### Numerical experiment: Poisson's ratio, transverse speed of sound and longitudinal speed of sound of crystals of space group C2/m

In this experiment 11 crystals of space group C2/m were calculated with PET-MAD-S 1.6 in UPET, and their Poisson's ratio, transverse speed of sound and longitudinal speed of sound are set out below.

| crystal | Poisson's ratio | transverse speed of sound (km/s) | longitudinal speed of sound (km/s) |
|---|---|---|---|
| W2MoSi6 | 0.164 | 4.4 | 7.008 |
| Sc5AlN6 | 0.180 | 6.2 | 9.985 |
| Sc5InN6 | 0.198 | 5.3 | 8.692 |
| Sc5GaN6 | 0.204 | 5.6 | 9.229 |
| Y6ScInN8 | 0.214 | 4.3 | 7.119 |
| Mg3Te2Se | 0.226 | 2.7 | 4.542 |
| Zr5NbN6 | 0.274 | 4.0 | 7.113 |
| Pb5SeS4 | 0.293 | 1.9 | 3.439 |
| Ta2Br | 0.302 | 2.2 | 4.083 |
| MgPtSe2 | 0.327 | 1.9 | 3.745 |
| NaCo2AgO4 | 0.353 | 2.9 | 6.064 |

Down the group the transverse speed of sound falls at each step: Sc5AlN6 6.2 km/s, Sc5GaN6 5.6 km/s, Sc5InN6 5.3 km/s. The longitudinal speed of sound and the transverse speed of sound broadly go together: crystals whose longitudinal speed of sound is higher mostly have a higher transverse speed of sound. An exception is Y6ScInN8: its longitudinal speed of sound is higher than that of W2MoSi6 (7.119 km/s against 7.008 km/s), yet its transverse speed of sound is lower (4.3 km/s against 4.4 km/s). For the 4 crystals that contain scandium, the mean transverse speed of sound comes to 5.3 km/s. The remaining crystals average 2.9 km/s.